For 14 aluminium vacancies I ran MACE-MPA-0 calculations in MACE. The table shows the resulting defect formation energy, maximum shift of a host atom and outward shift of the neighbours.

| crystal | crystal structure | defect | defect formation energy (eV) | max. shift of a host atom (Å) | mean outward shift of neighbours (Å) |
|---|---|---|---|---|---|
| TiNbAl2Ru4 | P4/mmm | Al vacancy (site 1 of 2), cell of 31 atoms | 4.37 | 0.0 | -0.03 |
| Ti4Al2WC3 | R3m | Al vacancy (next to 6 Al and 6 Ti), cell of 39 atoms | 2.39 | 0.1 | 0.00 |
| ZnAl6 | R-3m | Al vacancy (site 1 of 3), cell of 27 atoms | 0.59 | 0.1 | -0.04 |
| Ti3Al5 | Pmmm | Al vacancy (site 2 of 4), cell of 31 atoms | 1.74 | 0.1 | -0.03 |
| Al3CoCu2 | P4/mmm | Al vacancy (next to 6 Al and 8 Cu), cell of 23 atoms | 0.89 | 0.1 | -0.07 |
| TaNbAl2O8 | Pnc2 | Al vacancy (site 2 of 2), cell of 47 atoms | 11.41 | 0.3 | 0.18 |
| Al7AsP6 | Cm | Al vacancy (site 4 of 7), cell of 41 atoms | 3.48 | 0.3 | -0.16 |
| Be2Al3GaO8 | Pm | Al vacancy (site 1 of 3), cell of 41 atoms | 11.59 | 0.3 | 0.15 |
| Al5GaN6 | P3m1 | Al vacancy (site 1 of 5), cell of 47 atoms | 8.48 | 0.3 | 0.21 |
| InAlN2 | Cm | Al vacancy (site 2 of 3), cell of 35 atoms | 8.31 | 0.4 | 0.24 |
| Al3In2Sb5 | R3m | Al vacancy (site 3 of 3), cell of 29 atoms | 1.44 | 0.4 | -0.23 |
| Al2GaB2As5 | Imm2 | Al vacancy (site 2 of 2), cell of 49 atoms | 1.75 | 0.5 | -0.32 |
| AlGaPN | P3m1 | Al vacancy (next to 3 N), cell of 35 atoms | 3.73 | 0.8 | 0.79 |
| Na3AlGeSe | Ima2 | Al vacancy, cell of 23 atoms | 0.55 | 1.0 | -0.11 |

In general, the outward shift of the neighbours and the defect formation energy go up together here. Where the outward shift of the neighbours is larger, the defect formation energy tends to be higher too. One case that doesn't fit is the Al vacancy in ZnAl6 compared with the Al vacancy in Al2GaB2As5. The outward shift of the neighbours of the Al vacancy in ZnAl6 is -0.04 Å and that of the Al vacancy in Al2GaB2As5 is -0.32 Å, but the defect formation energy of the Al vacancy in ZnAl6 (0.59 eV) is lower than the 1.75 eV of the Al vacancy in Al2GaB2As5. The mean outward shift of the neighbours is 0.41 Å among the 3 crystals that contain nitrogen, against -0.06 Å among those that don't. All defects here are neutral, with energies given for atoms exchanged with the pure elements.